Calculated values of longitudinal speed of sound and density for 9 crystals of space group Imma are collected in the table. The calculations used PET-MAD-S 1.6+D3(BJ) in UPET.

| crystal | longitudinal speed of sound (km/s) | density (g/cm³) |
|---|---|---|
| Si2SnN4 | 9.710 | 5.612 |
| LiWAsO6 | 7.318 | 5.079 |
| LiMoBiO6 | 6.155 | 4.801 |
| LiWBiO6 | 5.759 | 5.824 |
| LiBiTeO6 | 5.717 | 5.247 |
| ZnCdSiS4 | 5.405 | 4.150 |
| ZnCdGeS4 | 5.044 | 4.520 |
| HfSnS4 | 4.048 | 5.144 |
| LiBiI4 | 2.167 | 5.413 |

Comparing the density with the longitudinal speed of sound row by row gives no clear pattern. At the top of the range, LiWBiO6 reaches a density of 5.824 g/cm³. At the bottom stands ZnCdSiS4 with 4.150 g/cm³.